The following table lists 7 crystals of space group P-3m1 together with their density of states near the Fermi level and mean nearest-neighbour distance, values that were obtained from PBEsol calculations carried out in VASP 6.6.1. It should be kept in mind that the mean atomic mass is determined by the formula and is not an outcome of the calculations.

| crystal | DOS within 0.2 eV of the Fermi level (states/eV per atom) | mean nearest-neighbour distance (Å) | mean atomic mass (u) |
|---|---|---|---|
| MgHfIn2Se4 | 0.461 | 2.65 | 93.54 |
| Ga3Ni2 | 0.276 | 2.42 | 65.31 |
| Ti2TaC3 | 0.257 | 2.17 | 52.12 |
| HfTiN2 | 0.415 | 2.19 | 63.59 |
| BaSn2Sb2 | 0.633 | 3.05 | 123.65 |
| GaIn2P3 | 0.491 | 2.64 | 65.38 |
| SrAl2Ga2 | 0.495 | 2.72 | 56.21 |

On the whole, crystals with a higher density of states near the Fermi level also tend to have a larger mean nearest-neighbour distance, although the tendency is not without exceptions. An exception can be seen in HfTiN2 compared with Ga3Ni2, since HfTiN2 has a higher density of states near the Fermi level (0.415 states/eV per atom as opposed to 0.276 states/eV per atom) but a smaller mean nearest-neighbour distance (2.19 Å as opposed to 2.42 Å). The largest mean nearest-neighbour distance in the table is found for BaSn2Sb2, namely 3.05 Å, and the smallest for Ti2TaC3, namely 2.17 Å.